Here we collect 9 crystals of the CdI2 type. For each, the maximum atomic spin moment and lattice parameter a were calculated with PBEsol, using VASP 6.6.1.

\begin{tabular}{lrr}
\hline
crystal & max. spin moment of an atom (μB) & a (Å) \\
\hline
FeMo2 & 2.306 & 4.35 \\
VTe2 & 0.556 & 3.56 \\
Co2Pt & 1.753 & 2.61 \\
Co2Rh & 1.745 & 2.57 \\
CoCu2 & 1.462 & 2.48 \\
FeCo2 & 2.301 & 2.47 \\
Co2Cu & 1.578 & 2.46 \\
FeNi2 & 2.436 & 2.46 \\
Co2Ni & 1.602 & 2.44 \\
\hline
\end{tabular}

Knowing the lattice parameter a of a crystal here tells us little about its maximum atomic spin moment.